## Point defects in crystals that contain silicon: maximum shift of a host atom and outward shift of the neighbours

For 6 point defects in crystals that contain silicon, the maximum shift of a host atom and outward shift of the neighbours were calculated with WC in SIESTA. The results are listed in the table below.

\begin{tabular}{lrrrr}
\hline
crystal & crystal structure & defect & max. shift of a host atom (Å) & mean outward shift of neighbours (Å) \\
\hline
Si & R-3 & Si vacancy (site 2 of 2), cell of 31 atoms & 0.71 & 0.04 \\
SiSn3O8 & Cmmm & O vacancy (next to 3 Sn), cell of 23 atoms & 0.24 & -0.12 \\
Si3N4 & P6\_3/m & N vacancy (site 2 of 2), cell of 27 atoms & 0.24 & -0.12 \\
Zn2SiO4 & I-42d & Zn vacancy, cell of 27 atoms & 0.15 & 0.05 \\
NiSi2 & fluorite & Ni vacancy, cell of 23 atoms & 0.13 & -0.09 \\
TiSiO4 & Pnc2 & O vacancy (next to 1 Si and 2 Ti), cell of 23 atoms & 0.11 & -0.05 \\
\hline
\end{tabular}

The maximum shift of a host atom ranges from 0.11 Å for the O vacancy in TiSiO4 to 0.71 Å for the Si vacancy in Si. Knowing the maximum shift of a host atom of a crystal in this table does not allow a useful estimate of its outward shift of the neighbours. Among the 3 crystals that contain oxygen, the maximum shift of a host atom averages 0.17 Å, and among the others it averages 0.36 Å.